Here 17 films that contain arsenic appear with their surface energy and mean nearest-neighbour distance, each computed with PET-OMat-S using UPET 0.3.1.

```
crystal            crystal structure    film  surface energy (J/m²)  mean nearest-neighbour distance (Å)
SrPdPtAs2(110)                P4/nmm   6.6 Å                    0.7                                 2.64
GaAs(11-20)                NiAs type   7.5 Å                    0.2                                 2.64
Sc6As2S(110)                    C2/m  14.1 Å                    1.3                                 2.62
TaNbAsP(010)                    Imm2   5.2 Å                    2.4                                 2.53
AlGaSbAs(010)                     Cm  10.5 Å                    0.5                                 2.52
GaIn2As2P(11-20)                P3m1   8.4 Å                    0.4                                 2.52
AlInAs2(11-20)                   R3m  12.5 Å                    0.5                                 2.52
CdGeAs2(110)                   I-42d  16.8 Å                    0.4                                 2.51
CuAgAs2Te2(100)               Pmn2_1   8.7 Å                    0.2                                 2.51
Ga4InAs5(11-20)                  R3m   8.1 Å                    0.5                                 2.49
MnAs(100)                       Pnma   5.4 Å                    1.6                                 2.45
Ga3In2As3P2(010)                Imm2   4.1 Å                    0.4                                 2.43
Al2CuAsSe2(100)                I-4m2   5.9 Å                    0.6                                 2.41
In5AsP3N(010)                   Imm2   4.1 Å                    0.4                                 2.41
ZnGeAsP(11-20)                   R3m   6.0 Å                    0.5                                 2.38
Al4InAs2P3(11-20)                R3m   4.0 Å                    0.6                                 2.36
NiAs2(001)                      Pa-3  11.6 Å                    0.7                                 2.34
```

Nearly equal mean nearest-neighbour distances, 2.53 Å for TaNbAsP(010) and 2.52 Å for GaIn2As2P(11-20), come with surface energies that differ clearly, 2.4 J/m² and 0.4 J/m². Across these crystals, the surface energy does not follow the mean nearest-neighbour distance in any clear way.